We calculate the minimum direct gap, mean nearest-neighbour distance and density of 13 crystals of two elements with r2SCAN+D4 in the unnamed plane-wave code, and the table below gives the results. The mean atomic mass does not come from the calculations: it follows from the formula.

```
crystal,structure,minimum direct gap (eV),mean nearest-neighbour distance (Å),mean atomic mass (u),density (g/cm³)
GaP,wurtzite,1.774,2.349,50.35,4.2
CdS,zinc blende,1.569,2.536,72.23,4.8
CF4,C2/c,10.550,1.324,17.60,2.3
CaF2,P6_3/mmc,6.969,2.359,26.02,3.6
CaF2,Pnnm,7.621,2.242,26.02,2.7
MgF2,rutile,8.116,1.975,20.77,3.2
CaF2,rutile,7.619,2.242,26.02,2.7
CaF2,fluorite,8.328,2.351,26.02,3.2
SiO2,rutile,6.615,1.758,20.03,4.3
ZnS,P6_3mc,2.780,2.325,48.72,4.2
CaF2,Pnma,8.777,2.306,26.02,3.5
SiC,P6_3mc,3.553,1.881,20.05,3.2
SiC,zinc blende,5.056,1.882,20.05,3.2
```

CF4 gives the smallest mean nearest-neighbour distance we find in this table, 1.324 Å, while CdS gives the largest mean nearest-neighbour distance, 2.536 Å. As a tendency, the table pairs a higher mean atomic mass with a larger mean nearest-neighbour distance. ZnS and CaF2 (P6_3/mmc) go against this tendency: ZnS has the higher mean atomic mass (48.72 u against 26.02 u), yet its mean nearest-neighbour distance is smaller, 2.325 Å against 2.359 Å.